The table lists 19 phosphorus vacancies in crystals that contain phosphorus. For each, the outward shift of the neighbours and maximum shift of a host atom come from r2SCAN calculations run in the unnamed plane-wave code.

| crystal | crystal structure | defect | mean outward shift of neighbours (Å) | max. shift of a host atom (Å) |
|---|---|---|---|---|
| Ca3Zn2Cu2P4 | P-3m1 | P vacancy (3-fold site), cell of 32 atoms | 0.03 | 0.049 |
| NbP | I4_1md | P vacancy, cell of 35 atoms | 0.02 | 0.054 |
| GaAlP2 | P3m1 | P vacancy (next to 1 Al and 3 Ga), cell of 35 atoms | -0.15 | 0.195 |
| Ga6AsP5 | P3m1 | P vacancy (site 2 of 5), cell of 35 atoms | -0.18 | 0.254 |
| Ca2Be4As3P | Cm | P vacancy, cell of 49 atoms | 0.13 | 0.282 |
| Al4CdP4Se | R3m | P vacancy (site 3 of 4), cell of 39 atoms | -0.13 | 0.335 |
| SrCaCd4P4 | C2/m | P vacancy (next to 2 Ca, 4 Cd and 1 Sr), cell of 29 atoms | -0.07 | 0.358 |
| Al4AsP3 | Amm2 | P vacancy (site 2 of 2), cell of 31 atoms | -0.11 | 0.395 |
| AlGa3InP5 | R3m | P vacancy (site 3 of 5), cell of 39 atoms | -0.12 | 0.439 |
| Al2In2PN3 | Cm | P vacancy, cell of 31 atoms | -0.14 | 0.459 |
| Al2In2AsP3 | Pmm2 | P vacancy (site 2 of 2), cell of 31 atoms | -0.12 | 0.462 |
| AlGa2In2P5 | Cm | P vacancy (next to 2 Ga and 2 In), cell of 29 atoms | -0.16 | 0.484 |
| In5Sb2AsP2 | R3m | P vacancy (site 2 of 2), cell of 29 atoms | -0.21 | 0.502 |
| AlIn4Sb2P3 | R3m | P vacancy (site 2 of 3), cell of 29 atoms | -0.32 | 0.545 |
| Ga3In2P3S3 | Pmm2 | P vacancy (next to 4 Ga), cell of 32 atoms | -0.21 | 0.551 |
| AlGa4In3P8 | Pm | P vacancy (site 8 of 8), cell of 31 atoms | -0.11 | 0.622 |
| Ga2AsP | R3m | P vacancy, cell of 27 atoms | -0.17 | 0.633 |
| HgP4 | P2_1/c | P vacancy (next to 2 P), cell of 39 atoms | -0.20 | 0.753 |
| In2SbP | R3m | P vacancy, cell of 27 atoms | -0.29 | 1.207 |

The maximum shift of a host atom and the outward shift of the neighbours mostly run opposite: where the maximum shift of a host atom is larger, the outward shift of the neighbours tends to be smaller. Not every pair follows the tendency. The P vacancy in AlGa4In3P8 has a larger maximum shift of a host atom than the P vacancy in Ga6AsP5 (0.622 Å against 0.254 Å), yet its outward shift of the neighbours of -0.11 Å is larger than the -0.18 Å of the P vacancy in Ga6AsP5.